Computed distance to the site's neighbours and change in volume per atom, point defects in crystals that contain niobium

Quantum ESPRESSO 7.5 was used with PBE to calculate the distance to the site's neighbours and change in volume per atom of the 10 point defects in crystals that contain niobium tabulated below.

| crystal | crystal structure | defect | mean distance to neighbours (Å) | change in volume (%) |
|---|---|---|---|---|
| NbRuB | P-62m | 16.7% S | 2.558 | 2.782 |
| NbN | NiAs type | S-doped, cell of 36 atoms | 2.356 | 2.707 |
| Hf2Ti2NbC5 | R3m | 20% B | 2.336 | 2.223 |
| Nb3S4 | P6_3/m | Se-doped, cell of 28 atoms | 2.672 | 1.373 |
| Ba2LaNbO6 | C2/m | 8.33% F | 2.350 | 1.286 |
| Ta3NbO10 | Pmm2 | Re-doped, cell of 28 atoms | 2.113 | 0.441 |
| NbW3B4 | Amm2 | C-doped, cell of 24 atoms | 1.821 | −0.433 |
| TiNb2C3 | P-3m1 | 16.7% N | 2.241 | −0.660 |
| Sr3Ti2NbO9 | P4/mmm | Sc-doped, cell of 30 atoms | 2.749 | −1.205 |
| TaNbSb2 | Imm2 | 25% Se | 2.717 | −3.824 |

Across the set, distance to the site's neighbours ranges from 1.821 Å for C-doped NbW3B4 to 2.749 Å for Sc-doped Sr3Ti2NbO9. Across these entries, distance to the site's neighbours does not follow change in volume per atom in any obvious way.